This table collects 10 films with (001) faces that contain fluorine together with their mean nearest-neighbour distance, minimum direct gap, ionisation energy and electron affinity. The values come from calculations with PBEsol, run in GPAW.

```
crystal        crystal structure                              film  mean nearest-neighbour distance (Å)  minimum direct gap (eV)  ionisation energy (eV)  electron affinity (eV)
RbF(001)               rock salt                            11.2 Å                                2.766                     5.04                   5.744                    0.74
NaF(001)               rock salt                            13.9 Å                                2.312                     5.80                   6.820                    1.02
SrF2(001)                   Pnma                            11.1 Å                                2.408                     6.28                   7.263                    1.04
NaBF4(001)                  Cmcm                             6.9 Å                                1.554                     7.96                   9.239                    1.54
PbF2(001)             P2_12_12_1                             4.0 Å                                2.184                     5.22                   6.583                    1.64
MgF2(001)                 rutile                            13.7 Å                                1.951                     6.11                   7.822                    1.72
SnF2(001)             P2_12_12_1                            12.3 Å                                2.075                     4.05                   5.696                    2.25
CaZnF4(001)               I4_1/a                             5.5 Å                                1.967                     5.14                   8.162                    3.05
NaAsClF5(001)                  –            8 Å, Cl at the surface                                1.887                     3.66                   8.142                    4.49
SiGe2F(001)                    –  10 Å, H-capped, F at the surface                                2.047                     0.59                   6.912                    6.32
```

The ionisation energy and the mean nearest-neighbour distance tend to move in opposite directions: where the ionisation energy is higher, the mean nearest-neighbour distance is mostly smaller. Here is one case that does not fit: the ionisation energy is 7.263 eV for SrF2(001) and 5.696 eV for SnF2(001), while the mean nearest-neighbour distance is 2.408 Å for SrF2(001) and 2.075 Å for SnF2(001), so SrF2(001) has the larger mean nearest-neighbour distance of the two. RbF(001) and SnF2(001) have nearly the same ionisation energy (5.744 eV and 5.696 eV), but clearly different values of the mean nearest-neighbour distance: 2.766 Å and 2.075 Å.